## Degree of spin polarisation near the Fermi level and net spin moment per atom in crystals that contain nitrogen from calculations

I calculated the degree of spin polarisation near the Fermi level and net spin moment per atom of 7 crystals that contain nitrogen with r2SCAN. The program used was VASP. The results are collected in the table. The mean atomic mass is not a calculated result. It follows directly from the chemical formula.

```
crystal            degree of spin polarisation (%)  mean atomic mass (u)  net moment per atom (μB)
Zr2HfVN4 (Pmm2)                               3.63                    58                       0.3
Ti2TaN3 (P-6m2)                              62.02                    53                       0.3
Nb2VN3 (Immm)                                21.32                    46                       0.3
Zr3V2N5 (Immm)                               44.14                    45                       0.4
ZrNbV2N4 (P4/mmm)                            40.72                    43                       0.5
CrN (rock salt)                              72.81                    33                       1.5
Ti4CrN5 (I4/m)                                9.52                    31                       0.2
```

Crystals with a higher degree of spin polarisation near the Fermi level tend to have a larger net spin moment per atom as well. This is a general trend and not a strict rule. The trend does not hold for Ti2TaN3 and ZrNbV2N4. Ti2TaN3 has a degree of spin polarisation near the Fermi level of 62.02 %, while ZrNbV2N4 has 40.72 %. However, Ti2TaN3 has a net spin moment per atom of 0.3 μB, which is smaller than the 0.5 μB of ZrNbV2N4. Among these crystals, the degree of spin polarisation near the Fermi level is highest for CrN, with 72.81 %. It is lowest for Zr2HfVN4, with 3.63 %.